## Data for point defects in crystals that contain phosphorus: substitution energy and distance to the site's neighbours

The table lists the substitution energy and distance to the site's neighbours of 8 point defects in crystals that contain phosphorus, calculated with MACE-MPA-0 in MACE.

| crystal | crystal structure | defect | substitution energy (eV) | mean distance to neighbours (Å) |
|---|---|---|---|---|
| NaCdP | P6_3mc | In-doped, cell of 24 atoms | 0.18 | 2.679 |
| Ba3P | P6_3/mcm | La-doped, cell of 24 atoms | 0.19 | 2.767 |
| SnP | P-3m1 | Bi-doped, cell of 36 atoms | 0.49 | 2.748 |
| BaIr2P2 | I4/mmm | Ca-doped, cell of 25 atoms | 0.69 | 3.622 |
| Ta2NbP3 | Amm2 | W-doped, cell of 30 atoms | 0.91 | 2.474 |
| B2PN | R3m | Ge-doped, cell of 28 atoms | 2.20 | 2.004 |
| AlIn3P4 | P-42m | Pb-doped, −2.4% biaxial strain in the (001) plane, cell of 32 atoms | 2.31 | 2.660 |
| AlGaSbP | R3m | C-doped, cell of 28 atoms | 2.52 | 2.081 |

Crystals with a higher substitution energy tend to have a smaller distance to the site's neighbours. The trend does not hold for Ca-doped BaIr2P2 relative to In-doped NaCdP: substitution energy 0.69 eV against 0.18 eV, distance to the site's neighbours 3.622 Å against 2.679 Å. The crystal with the higher substitution energy thus has the larger distance to the site's neighbours.

All defects are taken as neutral, and their energies are for atoms exchanged with the pure elements.